## Band gap and effective hole mass for a set of crystals that contain barium

The table lists the band gap and effective hole mass of 7 crystals that contain barium, calculated with r2SCAN in GPAW. No calculation is needed for the mean atomic mass: the formula gives it.

```
crystal	band gap (eV)	mean atomic mass (u)	hole mass (mₑ)
BaBe2P2 (I4/mmm)	0.429	43.46	0.209
BaCd2AsP (P4mm)	0.642	93.61	0.385
Ba3Ti2PbO9 (Cmmm)	1.770	57.26	1.388
BaSr2Sn3O9 (P-3m1)	1.960	54.18	1.037
Ba3SrTi2O8 (Amm2)	2.282	51.67	1.558
BaTiO3 (I4/m)	2.865	46.64	2.193
Ba3AsPO8 (R3m)	5.254	49.68	2.580
```

In most pairs of crystals, the one with the larger effective hole mass also has the larger band gap. Compare Ba3Ti2PbO9 and BaSr2Sn3O9: the effective hole mass is 1.388 mₑ against 1.037 mₑ, so larger for Ba3Ti2PbO9, but the band gap of Ba3Ti2PbO9, 1.770 eV, is smaller than the 1.960 eV of BaSr2Sn3O9. Of all entries, Ba3AsPO8 has the largest band gap, at 5.254 eV, while BaBe2P2 has the smallest, at 0.429 eV.